**Calculated minimum direct gaps of crystals that contain indium**

The minimum direct gaps of 9 crystals that contain indium are listed below. They were computed with VASP, using r2SCAN. The mean atomic mass follows directly from the formula. No calculation is needed for it.

```
crystal              minimum direct gap (eV)  mean atomic mass (u)
GaInH6N2F6 (Cm)                         5.61                  20.8
AlInO3 (R-3)                            3.54                  38.0
AlInO3 (C2/m)                           2.86                  38.0
Mg2In2O5 (P6_3/mmc)                     2.23                  39.8
Al2GaInN4 (P-4m2)                       2.20                  36.8
Sc3InN4 (Pmm2)                          1.83                  38.2
LiIn3P2Te2 (P-4m2)                      1.13                  83.6
Al2In3As5 (R3m)                         0.72                  77.3
In2AsP (Cm)                             0.51                  83.9
```

The minimum direct gap is largest for GaInH6N2F6, with 5.61 eV. It is smallest for In2AsP, with 0.51 eV. Crystals with a higher mean atomic mass mostly have a smaller minimum direct gap. There are exceptions. Compare AlInO3 (R-3) with Al2GaInN4. The mean atomic mass is higher for AlInO3 (R-3) (38.0 u) than for Al2GaInN4 (36.8 u). Still, the minimum direct gap of AlInO3 (R-3) is larger, at 3.54 eV against 2.20 eV. Among the crystals, 3 contain nitrogen. Their mean minimum direct gap is 3.21 eV, against 1.83 eV for the rest.